For 16 crystals of space group I4/mmm, the table gives the maximum atomic spin moment and formation energy as calculated with PBE+U. The calculations were run in VASP 6.6.1.

```
crystal       max. spin moment of an atom (μB)  formation energy (eV/atom)
Gd2Zr2Co4Ge7                               6.9                       −0.56
Gd2Ti2Te2O5                                6.9                       −3.03
EuCd8Ag4                                   6.8                       −0.16
BaLu2MnF10                                 4.7                       −4.12
Rb2MnHgF6                                  4.6                       −2.64
Fe3PF12                                    4.4                       −2.67
Rb2FeCuF6                                  4.3                       −2.57
Lu4Mn3O10                                  4.1                       −2.81
Ba2NbMnO6                                  3.8                       −3.00
Ca2VMnO6                                   3.7                       −2.67
Ba2Sr2Mn3O10                               3.4                       −2.52
SrLa2Cr2O7                                 2.9                       −3.17
Sr4Ti2CrO10                                2.0                       −3.23
Ba2SrV2O6                                  1.9                       −2.83
Li2Ni3O3F2                                 1.8                       −1.99
La2V3Cu2O10                                1.1                       −2.49
```

Looking at the formation energy column, EuCd8Ag4 comes out on top with −0.16 eV/atom and BaLu2MnF10 at the bottom with −4.12 eV/atom. There is no clear connection here between the formation energy and the maximum atomic spin moment. A similar formation energy does not mean a similar maximum atomic spin moment here. The formation energy is −3.03 eV/atom for Gd2Ti2Te2O5 and −3.00 eV/atom for Ba2NbMnO6, while the maximum atomic spin moment is 6.9 μB and 3.8 μB.